Calculated mean nearest-neighbour distance and work function of films with (10-10) faces

The table below lists the calculated mean nearest-neighbour distance and work function of 12 films with (10-10) faces, obtained with PBEsol in the unnamed code.

| crystal | crystal structure | film | mean nearest-neighbour distance (Å) | work function (eV) |
|---|---|---|---|---|
| CaMg2(10-10) | P6_3/mmc | 10.8 Å | 3.206 | 3.15 |
| ScOs2(10-10) | P6_3/mmc | 8.9 Å | 2.605 | 3.77 |
| Ti4GaTl(10-10) | – | 8 Å, Tl at the surface | 2.568 | 4.14 |
| CoCuSn2(10-10) | P-3m1 | 13.8 Å | 2.514 | 4.30 |
| CaGaIn(10-10) | – | 8 Å, In at the surface | 2.901 | 4.35 |
| TaNbC2(10-10) | R-3m | 4.5 Å | 2.048 | 4.45 |
| Ge2TeSe(10-10) | – | 7 Å, Se at the surface | 2.737 | 4.65 |
| ZnGaAu(10-10) | P-62m | 12.5 Å | 2.633 | 4.67 |
| RbKRhF6(10-10) | – | 10 Å, Rb at the surface | 2.110 | 4.86 |
| Co2PtSi6(10-10) | P-3m1 | 9.9 Å | 2.284 | 4.99 |
| Mg3NiO4(10-10) | – | 12 Å, Ni at the surface | 1.946 | 5.55 |
| AlAgO2(10-10) | R-3m | 5.8 Å | 1.890 | 5.69 |

In this set the work function and the mean nearest-neighbour distance pull in opposite directions: where the work function is larger, the mean nearest-neighbour distance is mostly smaller. Not every crystal follows this pattern. Compare CaGaIn(10-10) and ScOs2(10-10), whose work function values are 4.35 eV and 3.77 eV, respectively. Although the work function of CaGaIn(10-10) is larger, its mean nearest-neighbour distance (2.901 Å) is larger than that of ScOs2(10-10) (2.605 Å). Of all entries, AlAgO2(10-10) shows the largest work function, 5.69 eV, and CaMg2(10-10) the smallest, 3.15 eV.